For 9 crystals of three elements I give here the net spin moment per atom, degree of spin polarisation near the Fermi level and density of states near the Fermi level. The values come from my own calculations with WC, run in SIESTA. The structures used here had been relaxed beforehand with r2SCAN, not with the method of the calculations themselves.

```
crystal	structure	net moment per atom (μB)	degree of spin polarisation (%)	DOS within 0.2 eV of the Fermi level (states/eV per atom)
NiMoO3	R-3	0.212	35.2	0.4
NbVO4	Cmmm	0.330	92.2	0.7
Al4Co2Ni	Cm	0.105	23.7	0.5
V2Zn5Al	C222	0.611	53.7	0.5
FeNi2Pd	R3m	1.090	71.5	1.2
Al4Co2Pt	Cm	0.087	33.5	0.6
V2Zn5Pt	C222	0.435	50.1	0.8
TiVO3	cubic perovskite	0.600	99.8	0.8
V2Zn5In	C222	0.624	66.6	0.5
```

The highest degree of spin polarisation near the Fermi level in the table belongs to TiVO3 (99.8 %), the lowest to Al4Co2Ni (23.7 %). On the whole, the degree of spin polarisation near the Fermi level is higher where the net spin moment per atom is larger. The tendency does not hold for V2Zn5Al and NbVO4: with 0.611 μB the net spin moment per atom of V2Zn5Al is larger than the 0.330 μB of NbVO4, while the degree of spin polarisation near the Fermi level of V2Zn5Al, 53.7 %, is lower than that of NbVO4, 92.2 %. Averaged over the 3 crystals that contain aluminium, the degree of spin polarisation near the Fermi level comes to 37.0 %, against 69.2 % for the rest.